The table below lists the volume per atom, minimum optical phonon frequency and longitudinal speed of sound of 8 crystals of four elements, as calculated with PET-MAD-S 1.6 in UPET 0.3.1.

| crystal | structure | volume per atom (Å³) | min. optical phonon at Γ (cm⁻¹) | longitudinal speed of sound (km/s) |
|---|---|---|---|---|
| TiNb2MoN4 | P-6m2 | 10.357 | 119 | 8.3 |
| ScAl2InN4 | P3m1 | 12.652 | 89 | 7.9 |
| NbMoCN | Pmm2 | 10.766 | 187 | 7.8 |
| CaMgNF | I-4m2 | 13.352 | 38 | 7.3 |
| ZrHfCN | P3m1 | 12.364 | 151 | 6.4 |
| Al5GaAs3P3 | Cm | 21.678 | 65 | 6.3 |
| MgSn3C4N8 | R-3m | 14.825 | -167 | 5.0 |
| Cs2Rb2Se3S3 | Cm | 34.547 | 39 | 2.7 |

In general, the volume per atom is smaller where the longitudinal speed of sound is higher. A counterexample is ScAl2InN4, whose longitudinal speed of sound (7.9 km/s) is higher than that of NbMoCN (7.8 km/s) but whose volume per atom (12.652 Å³) is larger than the value for NbMoCN (10.766 Å³). Of the crystals listed, TiNb2MoN4 has the highest longitudinal speed of sound, 8.3 km/s, and Cs2Rb2Se3S3 has the lowest longitudinal speed of sound, 2.7 km/s. The phonon frequencies are tabulated with imaginary values given as negative numbers. Any negative value therefore means that the structure is not stable in this form.